The Young's modulus and Poisson's ratio of crystals that contain yttrium

Calculations with MACE-MPA-0 in MACE 0.3.16 yield the Young's modulus and Poisson's ratio of the 16 crystals that contain yttrium in the table.

```
crystal	Young's modulus (GPa)	Poisson's ratio
YAl2InO6 (R3)	204	0.3060
YS (rock salt)	122	0.2736
CsYHf2O6 (P4/mmm)	209	0.2896
Lu4Y2O9 (R3)	141	0.3517
Y2TaSbO8 (Cm)	175	0.2388
YSc2InN4 (I-4m2)	303	0.2230
Y2MnCo2Ni (Pmma)	97	0.3384
Y2Tl2S3O (Pm)	42	0.2727
YGaN2 (P4/mmm)	221	0.2669
NaYBiI (P4/mmm)	46	0.2864
YTaGe2O8 (I-4m2)	200	0.3208
La3YCl12 (P-6)	44	0.2875
Cs2Y2Hg2Se3S3 (Cm)	31	0.2783
Y2Fe3CoB4 (C222)	222	0.2416
YScSb (P4/nmm)	106	0.2500
Y2Ga5In (I4/mmm)	94	0.2498
```

The Poisson's ratio ranges from 0.2230 for YSc2InN4 to 0.3517 for Lu4Y2O9. The Young's modulus does not follow the Poisson's ratio in any clear way here. Nearly equal in Poisson's ratio (0.2896 and 0.2864), CsYHf2O6 and NaYBiI differ clearly in Young's modulus (209 GPa and 46 GPa).